For 14 crystals of two elements, the mean nearest-neighbour distance and transverse speed of sound were calculated with PET-OMat-S, using UPET, and the results are collected in the following table.

```
crystal	mean nearest-neighbour distance (Å)	transverse speed of sound (km/s)
YAu3 (Cu3Au type)	3.083	0.900
LuHg (CsCl type)	3.157	1.524
ZnAg3 (Cmmm)	2.878	1.543
MgPd3 (Cu3Au type)	2.806	1.823
ScAg (CsCl type)	2.977	1.918
Cu2Ir (I4/mmm)	2.583	2.219
Pd7W (Fm-3m)	2.781	2.421
GaAs (Pa-3)	2.454	2.570
NiIr (P4/mmm)	2.600	2.753
Mn2Ir7 (P-31m)	2.657	2.981
MnMo3 (R-3m)	2.662	3.046
FeAs4 (C2/c)	2.346	3.139
Al5Ni2 (R-3m)	2.519	3.297
MnAl2 (fluorite)	2.561	3.470
```

As a rule, though not without exceptions, the mean nearest-neighbour distance is smaller for those crystals whose transverse speed of sound is higher. The trend does not hold for MnMo3 and Cu2Ir: although MnMo3 has the higher transverse speed of sound of the two (3.046 km/s against 2.219 km/s), its mean nearest-neighbour distance of 2.662 Å is larger than the 2.583 Å of Cu2Ir.

Likewise, the tendency is not followed by Mn2Ir7 and GaAs. For Mn2Ir7, a transverse speed of sound of 2.981 km/s is found, against 2.570 km/s for GaAs, while the mean nearest-neighbour distance of Mn2Ir7 (2.657 Å) is larger than that of GaAs (2.454 Å). At one end of the range lies MnAl2, whose transverse speed of sound of 3.470 km/s is the highest in the table. At the other end lies YAu3, with 0.900 km/s. For the 3 crystals that contain manganese, the transverse speed of sound averages 3.166 km/s. The remaining crystals average 2.192 km/s.